### Computed density, mean nearest-neighbour distance and density of states near the Fermi level for crystals of space group P3m1

Below are density, mean nearest-neighbour distance and density of states near the Fermi level for 9 crystals of space group P3m1. All numbers come from our own PBE+D3(BJ) calculations in Quantum ESPRESSO 7.5.

```
crystal    density (g/cm³)  mean nearest-neighbour distance (Å)  DOS within 0.2 eV of the Fermi level (states/eV per atom)
AuAsPF               6.464                               2.3116                                                        0.6
AuSbPF               6.951                               2.3919                                                        0.5
AuBiPF               8.347                               2.4127                                                        0.5
SnTeS                5.862                               2.7459                                                        0.3
Ga2B2PN3             4.211                               1.8859                                                        0.2
GaB3P2N2             3.525                               1.8466                                                        0.2
AlB3SbN3             4.830                               1.7595                                                        0.1
Al2B2AsN3            3.926                               1.7563                                                        0.1
BiPTe                7.564                               2.8279                                                        0.1
```

The mean nearest-neighbour distance spans from 1.7563 Å for Al2B2AsN3 to 2.8279 Å for BiPTe. We see a general tendency for a larger mean nearest-neighbour distance to go with a higher density. SnTeS and AuSbPF do not fit the tendency. With the larger mean nearest-neighbour distance (2.7459 Å against 2.3919 Å), SnTeS still has the lower density (5.862 g/cm³ against 6.951 g/cm³). Replacing one element by the next heavier member of its group raises the mean nearest-neighbour distance each time: AuAsPF 2.3116 Å, AuSbPF 2.3919 Å, AuBiPF 2.4127 Å.